Crystals of space group P3m1 that contain arsenic: formation energy and Fermi velocity

The following table gives formation energy and Fermi velocity for 9 crystals of space group P3m1 that contain arsenic. Each value is a calculated one. The method is LDA, and the program is VASP 6.6.1.

| crystal | formation energy (eV/atom) | mean Fermi velocity (×10⁵ m/s) |
|---|---|---|
| HfMoAsC | -0.39 | 3.4 |
| In2AsN | 0.04 | 3.6 |
| MnPbAsP | 0.16 | 3.8 |
| ZnSiAs2 | -0.06 | 4.2 |
| OsPbAsP | 0.27 | 4.7 |
| RuPbAsP | 0.13 | 5.2 |
| SiSnAs2 | 0.17 | 5.7 |
| SiPbAs2 | 0.27 | 6.5 |
| GaBSbAs | 0.25 | 8.4 |

In most cases, a higher formation energy comes with a higher Fermi velocity. OsPbAsP and SiSnAs2 go against this trend. OsPbAsP has the higher formation energy of the two, 0.27 eV/atom against 0.17 eV/atom. Yet its Fermi velocity is lower: 4.7 ×10⁵ m/s against 5.7 ×10⁵ m/s.